## Calculated substitution energy, distance to the site's neighbours and change in volume per atom of chlorine-doped crystals

The table below lists the substitution energy, distance to the site's neighbours and change in volume per atom of 13 chlorine-doped crystals, calculated with MACE-MPA-0+D3(BJ) in MACE 0.3.16.

```
crystal,crystal structure,defect,substitution energy (eV),mean distance to neighbours (Å),change in volume (%)
Nb4Ag2O11,R3c,"Cl-doped, cell of 34 atoms",3.12,2.603,3.7
HfSnO4,P-3m1,"Cl-doped, cell of 24 atoms",1.52,2.620,4.5
W2Te2SeS,P3m1,"Cl-doped, cell of 24 atoms",0.64,2.626,2.2
WMoS4,P-6m2,"Cl-doped, cell of 24 atoms",0.61,2.487,1.0
Mo2Se3S,P3m1,"Cl-doped, cell of 24 atoms",0.41,2.530,1.8
MoSeS,P-6m2,"Cl-doped, cell of 36 atoms",0.14,2.518,0.5
WMoSe2S2,P3m1,"Cl-doped, cell of 24 atoms",0.13,2.525,0.8
WSe2,P6_3/mmc,"Cl-doped, +4.5% biaxial strain in the (0001) plane, cell of 24 atoms",-0.04,2.485,-0.1
Al4TeSe2S,P3m1,"Cl-doped, cell of 32 atoms",-0.08,2.510,-0.2
PtSn2S6,C2/m,"Cl-doped, cell of 27 atoms",-0.35,2.660,1.3
Sn2SeS3,P3m1,"Cl-doped, cell of 36 atoms",-0.38,2.770,1.1
ZnTe,wurtzite,"Cl-doped, cell of 36 atoms",-0.75,2.730,-1.0
TiIN,Pmmn,"Cl-doped, cell of 24 atoms",-0.89,2.486,-0.8
```

In most cases, a crystal with a larger change in volume per atom than another also has the higher substitution energy of the two. Against this tendency, the substitution energy of Cl-doped PtSn2S6 is lower than that of Cl-doped MoSeS, -0.35 eV as opposed to 0.14 eV, even though Cl-doped PtSn2S6 has the larger change in volume per atom of the two (1.3 % as opposed to 0.5 %). Among these crystals, Cl-doped Nb4Ag2O11 shows the highest substitution energy (3.12 eV), while Cl-doped TiIN shows the lowest (-0.89 eV).